Listed below are 13 crystals that contain aluminium, each with its bulk modulus, Young's modulus and formation energy, all calculated with PET-OMat-S as implemented in UPET.

| crystal | structure | bulk modulus (GPa) | Young's modulus (GPa) | formation energy (eV/atom) |
|---|---|---|---|---|
| MgAl4 | R-3m | 64 | 70 | 0.025 |
| Al7Ag | P-6m2 | 77 | 30 | 0.020 |
| Al5CoAg2 | P-3m1 | 90 | 75 | -0.099 |
| AlIn5Sb6 | Cm | 41 | 46 | -0.111 |
| Al2NiCu5 | Pn-3m | 142 | 108 | -0.221 |
| Al2CoCu | I4/mmm | 144 | 173 | -0.388 |
| Al6NiRu | P-6m2 | 125 | 122 | -0.432 |
| Al5As2P3 | R3m | 75 | 109 | -0.562 |
| Al3NiCuPt | P4mm | 148 | 115 | -0.603 |
| YZr2Al3Ni3 | Imm2 | 116 | 126 | -0.623 |
| YZr2Al3Ni3 | Ima2 | 114 | 135 | -0.640 |
| ZrHf2Al3Ni3 | Amm2 | 136 | 158 | -0.647 |
| YAl2GaN4 | Cm | 148 | 162 | -1.072 |

The formation energy is highest for MgAl4, at 0.025 eV/atom, and lowest for YAl2GaN4, at -1.072 eV/atom. Crystals with a higher Young's modulus tend, on the whole, to have a lower formation energy. One departure concerns Al2CoCu and YZr2Al3Ni3 (Imm2). With a Young's modulus of 173 GPa, Al2CoCu exceeds YZr2Al3Ni3 (Imm2) (126 GPa), while its formation energy, at -0.388 eV/atom, is higher than that of YZr2Al3Ni3 (Imm2), at -0.623 eV/atom. The mean formation energy is -0.778 eV/atom among the 3 crystals that contain yttrium and -0.302 eV/atom among those that do not.